### Notes on crystals of three elements: band gap on the k-point mesh, formation energy and net spin moment per atom

We consider 7 crystals of three elements. Their band gap on the k-point mesh, formation energy and net spin moment per atom were computed in VASP at the PBE+U level and are listed below. A gap below 0.1 eV counts as zero.

```
crystal    structure  gap on the k-point mesh (eV)  formation energy (eV/atom)  net moment per atom (μB)
Eu8Al3Co      P6_3mc                           0.0                       -0.02                     4.883
GdMnGe2         Immm                           0.0                       -0.47                     1.156
Mn2CdO5         Cmcm                           0.0                       -1.60                     0.750
EuZnGa3        Pm-3m                           0.0                       -0.29                     0.474
LiV6O15           Cm                           0.3                       -2.33                     0.045
Li5VO4        Pmn2_1                           2.3                       -2.16                     0.000
Gd2Ru3Si5       Ibam                           0.0                       -0.81                     0.000
```

The band gap on the k-point mesh and the formation energy tend to move in opposite directions. Where the band gap on the k-point mesh is larger, the formation energy is mostly lower. Li5VO4 is an exception. Its band gap on the k-point mesh is larger than that of LiV6O15 (2.3 eV against 0.3 eV). Yet its formation energy, -2.16 eV/atom, is higher than that of LiV6O15, -2.33 eV/atom. The formation energy spans a range from -2.33 eV/atom for LiV6O15 to -0.02 eV/atom for Eu8Al3Co. Consider the 3 crystals that contain oxygen. Their mean formation energy is -2.03 eV/atom. The remaining crystals average -0.40 eV/atom.